Net spin moment per atom and mean nearest-neighbour distance, crystals that contain vanadium

15 crystals that contain vanadium. Columns: net spin moment per atom and mean nearest-neighbour distance. Values calculated with PBEsol, run in the unnamed code. Mean atomic mass is not a calculated result. It follows from the formula.

| crystal | structure | mean atomic mass (u) | net moment per atom (μB) | mean nearest-neighbour distance (Å) |
|---|---|---|---|---|
| TiV2RuO8 | Cm | 31.6 | 0.0 | 1.814 |
| ZrVCN | P3m1 | 42.0 | 0.1 | 2.153 |
| TiNb2VO8 | Cmm2 | 34.4 | 0.2 | 1.970 |
| TaNb2VO8 | Cmm2 | 45.5 | 0.3 | 1.996 |
| BaSrVSbO6 | Pm | 49.4 | 0.1 | 1.988 |
| LaYV2O6 | P-3m1 | 42.6 | 0.4 | 2.031 |
| NbVRu2O8 | Immm | 39.5 | 0.1 | 1.934 |
| BaVS3 | P6_3/mmc | 56.9 | 0.1 | 2.539 |
| Hf2VWO8 | Cmmm | 60.0 | 0.2 | 1.976 |
| VWO4 | Cmmm | 49.8 | 0.3 | 1.937 |
| VAlN2 | P-4m2 | 26.5 | 0.4 | 1.908 |
| BaHfV2O7 | Imma | 48.2 | 0.2 | 1.971 |
| Sr2VReO6 | Fm-3m | 50.8 | 0.0 | 2.086 |
| V2CrRh5 | Imm2 | 83.6 | 0.0 | 2.592 |
| VCo2Sn | Heusler | 71.9 | 0.7 | 2.571 |

- The largest mean nearest-neighbour distance belongs to V2CrRh5 (2.592 Å) and the smallest to TiV2RuO8 (1.814 Å).
- In most rows a higher mean atomic mass goes with a larger mean nearest-neighbour distance.
- Counterexample: mean atomic mass of Hf2VWO8 is higher than that of ZrVCN (60.0 u, 42.0 u), yet the mean nearest-neighbour distance of Hf2VWO8 is smaller (1.976 Å, 2.153 Å).